# Calculated substitution energy and distance to the site's neighbours of point defects in crystals that contain zirconium

This table holds substitution energy and distance to the site's neighbours for 13 point defects in crystals that contain zirconium. The calculations used MACE-MPA-0 as implemented in MACE.

```
crystal      crystal structure                                                             defect  substitution energy (eV)  mean distance to neighbours (Å)
ZrNiSn                   I-4m2  Al-doped, −1% biaxial strain in the (001) plane, cell of 24 atoms                       0.7                            2.595
Sc2ZrAs2Se2               Pmmm                                          S-doped, cell of 28 atoms                      -0.3                            2.618
Sc2ZrAs2S2                Pmmm                                          N-doped, cell of 28 atoms                       1.6                            2.435
ZrWC2                     R-3m                                         Hf-doped, cell of 28 atoms                      -0.2                            2.289
Zr3TiN4                  Pm-3m                                         Hf-doped, cell of 32 atoms                      -0.5                            2.274
Zr2Hf2NbN5                 R3m                                          O-doped, cell of 40 atoms                      -1.4                            2.391
Zr2Hf2CN3                  R3m                                         Se-doped, cell of 32 atoms                       4.0                            2.526
ZrHf2TiSi4                  Pm                                         Bi-doped, cell of 32 atoms                       3.1                            2.826
ZrHf3C4                   R-3m                                         Nb-doped, cell of 32 atoms                       0.9                            2.302
Sr2ZrTiO6                 I4/m                                         Ba-doped, cell of 30 atoms                       0.3                            2.910
ZrN                  rock salt                                         Mo-doped, cell of 32 atoms                       2.9                            2.298
Zr2Si                   I4/mcm                                         Sc-doped, cell of 24 atoms                       0.4                            3.211
ZrTi2Pb3O9                Cmm2                                         Ta-doped, cell of 30 atoms                       0.5                            1.866
```

In substitution energy, O-doped Zr2Hf2NbN5 sits at the bottom with -1.4 eV. Se-doped Zr2Hf2CN3 sits at the top with 4.0 eV. The distance to the site's neighbours and the substitution energy show no clear relation in this table. Compare N-doped Sc2ZrAs2S2 and O-doped Zr2Hf2NbN5. Their distance to the site's neighbours is almost the same, 2.435 Å and 2.391 Å, but the substitution energy differs: 1.6 eV against -1.4 eV.

The energies refer to neutral defects. Atoms added or removed come from or go to the pure elements.